# Gallium-doped crystals: distance to the site's neighbours and maximum gap near the Fermi level

Calculated values of distance to the site's neighbours and maximum gap near the Fermi level for 18 gallium-doped crystals follow. All runs used r2SCAN in VASP 6.6.1.

```
crystal    crystal structure                      defect  mean distance to neighbours (Å)  max. gap near the Fermi level (eV)
SiO2                  P3_121  Ga-doped, cell of 27 atoms                            1.814                                5.89
MgZn2CdO4               Amm2  Ga-doped, cell of 32 atoms                            1.878                                1.38
Mg3ZnO4                 P3m1  Ga-doped, cell of 32 atoms                            1.906                                2.74
TiSi2GeO8                 Pm  Ga-doped, cell of 48 atoms                            1.942                                1.92
SrSiO3      cubic perovskite  Ga-doped, cell of 40 atoms                            1.974                                3.72
AlAgO2              P6_3/mmc  Ga-doped, cell of 32 atoms                            1.977                                1.80
SnSiO4               P-42_1m  Ga-doped, cell of 24 atoms                            1.982                                3.31
CdS                 wurtzite  Ga-doped, cell of 36 atoms                            2.358                                1.53
Si9Ge                    R3m  Ga-doped, cell of 40 atoms                            2.387                                0.54
Si7Ge                     Pm  Ga-doped, cell of 32 atoms                            2.390                                0.33
Si11Sn                 P-4m2  Ga-doped, cell of 48 atoms                            2.413                                0.37
Si3Ge5                  Pmm2  Ga-doped, cell of 32 atoms                            2.427                                0.65
BeCdHgSe3               P3m1  Ga-doped, cell of 24 atoms                            2.467                                0.76
AlInSbAs                 R3m  Ga-doped, cell of 28 atoms                            2.603                                0.38
MgHg3Te4               I-42m  Ga-doped, cell of 32 atoms                            2.709                                0.32
ZnTe                  P6_422  Ga-doped, cell of 24 atoms                            2.806                                0.42
Pb5Se4S                 R-3m  Ga-doped, cell of 30 atoms                            2.905                                0.35
TlPbI3                  Cmcm  Ga-doped, cell of 30 atoms                            3.028                                1.55
```

The distance to the site's neighbours tends to be smaller where the maximum gap near the Fermi level is larger. Ga-doped TlPbI3 runs against this: its maximum gap near the Fermi level is larger than that of Ga-doped Si7Ge (1.55 eV against 0.33 eV), but its distance to the site's neighbours is larger (3.028 Å against 2.390 Å). The maximum gap near the Fermi level ranges from 0.32 eV for Ga-doped MgHg3Te4 to 5.89 eV for Ga-doped SiO2.